## Computed effective hole mass and volume per atom of crystals of three elements

We report the effective hole mass and volume per atom of 7 crystals of three elements. All values were computed with PBE in VASP.

```
crystal  structure  hole mass (mₑ)  volume per atom (Å³)
AgNO3         R-3c            2.33                13.892
Na2SeO        P31m            2.19                20.163
Mg5ZnO6       P31m            1.11                12.190
NaSbO2        C2/c            1.08                16.166
CdSnO2      P2_1/m            0.89                17.953
RbAu3O2      P-3m1            0.64                26.937
Tl6WO6         R-3            0.62                24.197
```

RbAu3O2 has the largest volume per atom in the table, at 26.937 Å³. Mg5ZnO6 has the smallest, at 12.190 Å³. We observe an inverse trend between the volume per atom and the effective hole mass. Exceptions may occur. The trend does not hold for Na2SeO and NaSbO2. Na2SeO has a volume per atom of 20.163 Å³, which is larger than the 16.166 Å³ of NaSbO2. Its effective hole mass of 2.19 mₑ is still larger than the 1.08 mₑ of NaSbO2.